# Crystals of space group C2/m: calculated bulk modulus, Young's modulus and volume per atom

This table collects calculated bulk modulus, Young's modulus and volume per atom for 15 crystals of space group C2/m, obtained with PET-OMAD-S in UPET 0.3.1.

```
crystal,bulk modulus (GPa),Young's modulus (GPa),volume per atom (Å³)
Sb2PS2,36.20,60.73,22.319
BaZnPdAs2,58.12,61.20,21.562
ZrBe,96.69,123.54,15.772
NaLi2Rh3O6,125.18,149.69,9.864
TaNbGa6,128.05,166.66,15.424
LaSc4InN6,160.02,220.06,12.551
Y2Sc4AlN7,189.73,323.51,11.721
Sc2AlIn3N6,189.81,268.06,11.389
Zr5HfN6,245.40,347.25,11.708
Ta5NbRu6,247.18,200.96,15.489
ZrTi5N6,248.94,368.80,9.740
Zr2Hf3N5,255.74,367.32,11.535
HfTiMo2C4,273.05,432.12,10.566
Ti4V3N7,273.14,368.64,8.935
Mo6C5,313.40,389.65,10.665
```

- The highest bulk modulus in the table belongs to Mo6C5, at 313.40 GPa, and the lowest to Sb2PS2, at 36.20 GPa.
- The bulk modulus and the Young's modulus tend to rise together across the table.
- Ta5NbRu6 has a higher bulk modulus than Y2Sc4AlN7, 247.18 GPa against 189.73 GPa. Its Young's modulus is nevertheless lower, 200.96 GPa against 323.51 GPa.
- Crystals that contain titanium, 3 in number, have a mean bulk modulus of 265.04 GPa, while the rest average 170.46 GPa.

Whether all of these crystals can be made is not shown by the calculations. Some exist only on paper.